The table lists the volumes per atom of 12 crystals that contain tantalum, calculated with PBE in the unnamed code. The mean atomic mass in the table is not a result of the calculations but follows directly from the chemical formula.

```
crystal   structure  volume per atom (Å³)  mean atomic mass (u)
TaWI         P4/mmm                  25.8                 163.9
TiTa2         Pn-3m                  25.3                 136.6
Ta2Bi2O       P-6m2                  21.2                 159.2
Ta2Au        I4/mcm                  18.4                 186.3
Ta3Ag    Cu3Au type                  18.0                 162.7
Ta2F         P4/mmm                  17.7                 127.0
TaSi3         Fm-3m                  15.3                  66.3
NaTaO          Cmmm                  14.5                  73.3
Ta3B2N       P6/mmm                  14.5                  96.4
Ta2C         P4/nmm                  13.5                 124.6
Ta3H2          R-3c                  11.9                 109.0
Ta2H3          C2/m                   8.7                  73.0
```

On the whole, the volume per atom and the mean atomic mass rise together: where the volume per atom is larger, the mean atomic mass is mostly higher too. One counterexample is TaSi3, whose volume per atom of 15.3 Å³ is larger than that of Ta3H2 (11.9 Å³), although its mean atomic mass, 66.3 u, is lower than the 109.0 u of Ta3H2. Among these crystals, the volume per atom is largest for TaWI and smallest for Ta2H3, at 25.8 Å³ and 8.7 Å³ respectively.